### Crystals with the wurtzite structure: density and volume per atom

We ran PBE calculations in VASP for 9 crystals with the wurtzite structure. The table shows the resulting density and volume per atom. The column with mean atomic mass needs no calculation. The formula fixes it.

| crystal | density (g/cm³) | volume per atom (Å³) | mean atomic mass (u) |
|---|---|---|---|
| CoO | 5.06 | 12.3 | 37.5 |
| KI | 2.17 | 63.5 | 83.0 |
| TiH | 3.99 | 10.2 | 24.4 |
| NbAs | 6.62 | 21.1 | 83.9 |
| BiTe | 5.56 | 50.2 | 168.3 |
| PtBr | 9.30 | 24.6 | 137.5 |
| HfN | 10.80 | 14.8 | 96.2 |
| GdCl | 5.76 | 27.8 | 96.3 |
| GaC | 5.24 | 12.9 | 40.9 |

HfN has the highest density, at 10.80 g/cm³. KI has the lowest density, at 2.17 g/cm³. In most cases, the crystal with the higher density also has the higher mean atomic mass. The trend fails for HfN and BiTe. HfN has the higher density of the two, 10.80 g/cm³ against 5.56 g/cm³. Still, its mean atomic mass is lower, at 96.2 u against 168.3 u. BiTe has heavier atoms but is less dense than HfN. The reason is that its atoms take up more room: 50.2 Å³ per atom against 14.8 Å³. Density is mean atomic mass over volume per atom.